# Worked example: the longitudinal speeds of sound of crystals of space group Cm that contain arsenic

For 12 crystals of space group Cm that contain arsenic, the longitudinal speeds of sound were computed with PET-OMAD-S. The program used was UPET. The table summarises the results. Unlike the other columns, the mean atomic mass does not come from the calculations but from the formula of each crystal.

| crystal | longitudinal speed of sound (km/s) | mean atomic mass (u) |
|---|---|---|
| Al4SbAsP2 | 5.943 | 46 |
| InB5Sb5As | 5.080 | 71 |
| Ga4SbAsP2 | 4.861 | 67 |
| Mg6SbAs3 | 4.480 | 49 |
| Ba2Mg4SbAs3 | 4.363 | 72 |
| Ga3In3SbAs2P3 | 4.357 | 77 |
| In8AsP7 | 4.319 | 76 |
| In4SbAsP2 | 4.070 | 90 |
| Ga2In2SbAs3 | 3.977 | 89 |
| AlGa2InSb3As | 3.964 | 90 |
| AlGaIn2Sb3As | 3.832 | 96 |
| Ga2In4Sb3As3 | 3.777 | 99 |

When we compare mean atomic mass and longitudinal speed of sound, we find that they tend to move in opposite directions: a higher mean atomic mass mostly goes with a lower longitudinal speed of sound. Not every crystal fits this picture. For InB5Sb5As the mean atomic mass is 71 u, which is higher than the 49 u of Mg6SbAs3, but for Mg6SbAs3 the longitudinal speed of sound is 4.480 km/s, and that of InB5Sb5As, 5.080 km/s, is higher. It is useful to divide the table into two groups. For the 8 crystals that contain indium, the mean longitudinal speed of sound is 4.172 km/s. For the other crystals it is 4.912 km/s.